Here we look at 16 films with (11-20) faces that contain nitrogen. Their surface energy, band gap, electron affinity and mean nearest-neighbour distance, given in the table, come from calculations with PBEsol carried out in VASP.

| crystal | crystal structure | film | surface energy (J/m²) | band gap (eV) | electron affinity (eV) | mean nearest-neighbour distance (Å) |
|---|---|---|---|---|---|---|
| AlBN2(11-20) | R3m | 5.7 Å | 1.0 | 2.638 | 2.71 | 1.55 |
| B3PN2(11-20) | P3m1 | 6.9 Å | 0.7 | 0.183 | 4.70 | 1.59 |
| MgSiN2(11-20) | P3m1 | 4.6 Å | 1.4 | 1.531 | 3.63 | 1.77 |
| ZnGeN2(11-20) | R3m | 8.0 Å | 1.3 | 0.433 | 5.06 | 1.85 |
| AlGa2N3(11-20) | P3m1 | 4.7 Å | 2.2 | 1.365 | 4.12 | 1.85 |
| GaAlN2(11-20) | P3m1 | 7.9 Å | 2.1 | 2.133 | 3.62 | 1.86 |
| AlN(11-20) | P6_3/mmc | 13.2 Å | 2.1 | 2.068 | 2.58 | 1.89 |
| InAlN2(11-20) | P3m1 | 6.6 Å | 1.5 | 1.164 | 4.33 | 1.90 |
| Al2PN(11-20) | R3m | 3.5 Å | 0.5 | 2.656 | 3.26 | 1.93 |
| AlIn3N4(11-20) | P3m1 | 3.4 Å | 1.2 | 1.343 | 4.27 | 1.95 |
| AlGaAsN(11-20) | R3m | 5.3 Å | 0.5 | 0.507 | 4.34 | 2.02 |
| ZnCdNF(11-20) | P3m1 | 6.8 Å | 0.7 | 0.150 | 4.79 | 2.03 |
| GaInAsN(11-20) | P3m1 | 7.5 Å | 0.5 | 0.576 | 4.52 | 2.07 |
| ScInN2(11-20) | R-3m | 8.1 Å | 2.3 | 0.000 | 3.92 | 2.17 |
| In2AsN(11-20) | P3m1 | 3.9 Å | 0.3 | 1.385 | 3.78 | 2.18 |
| NaSnN(11-20) | P6_3mc | 10.0 Å | 0.9 | 0.724 | 2.76 | 2.19 |

- Of all the crystals in the table, ZnGeN2(11-20) has the largest electron affinity, 5.06 eV, and AlN(11-20) the smallest, 2.58 eV.
- As a rule, though not without exceptions, a larger electron affinity goes together with a smaller band gap in this table.
- One exception is GaInAsN(11-20) compared with ScInN2(11-20). Its electron affinity of 4.52 eV exceeds the 3.92 eV of ScInN2(11-20), while its band gap of 0.576 eV is larger than the 0.000 eV of ScInN2(11-20).
- Compare AlBN2(11-20) and NaSnN(11-20). Their electron affinity is almost equal (2.71 eV and 2.76 eV), while the band gap is 2.638 eV for the first and 0.724 eV for the second.